For 10 crystals of space group Immm that contain nitrogen, the formation energy, lattice parameter b and mean nearest-neighbour distance were calculated with PET-MAD-S 1.6 using UPET, and the results are given in the table. The column of mean atomic masses is given by the formula of each crystal rather than by the calculations.

```json
[
  {"crystal": "Zr3Hf2C2N3", "formation energy (eV/atom)": -1.67, "b (Å)": 4.61, "mean nearest-neighbour distance (Å)": 2.2765, "mean atomic mass (u)": 69.7},
  {"crystal": "HfTi2V2N5", "formation energy (eV/atom)": -1.65, "b (Å)": 4.27, "mean nearest-neighbour distance (Å)": 2.0881, "mean atomic mass (u)": 44.6},
  {"crystal": "HfNb4N5", "formation energy (eV/atom)": -1.32, "b (Å)": 4.39, "mean nearest-neighbour distance (Å)": 2.1976, "mean atomic mass (u)": 62.0},
  {"crystal": "Y2Al3N5", "formation energy (eV/atom)": -1.35, "b (Å)": 4.62, "mean nearest-neighbour distance (Å)": 2.1166, "mean atomic mass (u)": 32.9},
  {"crystal": "Nb3CN2", "formation energy (eV/atom)": -1.03, "b (Å)": 4.42, "mean nearest-neighbour distance (Å)": 2.1816, "mean atomic mass (u)": 53.1},
  {"crystal": "Sc3In2N5", "formation energy (eV/atom)": -1.30, "b (Å)": 4.57, "mean nearest-neighbour distance (Å)": 2.2523, "mean atomic mass (u)": 43.5},
  {"crystal": "HfTi2N3", "formation energy (eV/atom)": -1.95, "b (Å)": 4.36, "mean nearest-neighbour distance (Å)": 2.1380, "mean atomic mass (u)": 52.7},
  {"crystal": "Zr3Hf2Si2N3", "formation energy (eV/atom)": -1.15, "b (Å)": 5.02, "mean nearest-neighbour distance (Å)": 2.3565, "mean atomic mass (u)": 72.9},
  {"crystal": "ZrMo4N5", "formation energy (eV/atom)": -0.57, "b (Å)": 4.24, "mean nearest-neighbour distance (Å)": 2.1426, "mean atomic mass (u)": 54.5},
  {"crystal": "Hf3Ti4N7", "formation energy (eV/atom)": -1.95, "b (Å)": 4.38, "mean nearest-neighbour distance (Å)": 2.1486, "mean atomic mass (u)": 58.9}
]
```

The largest mean nearest-neighbour distance in the table is found for Zr3Hf2Si2N3 (2.3565 Å), and the smallest mean nearest-neighbour distance for HfTi2V2N5 (2.0881 Å). Crystals with a larger mean nearest-neighbour distance tend to have a higher mean atomic mass as well. The tendency does not hold for Sc3In2N5 and ZrMo4N5. With a mean nearest-neighbour distance of 2.2523 Å, Sc3In2N5 exceeds ZrMo4N5 (2.1426 Å), but its mean atomic mass, 43.5 u, is lower than that of ZrMo4N5, 54.5 u.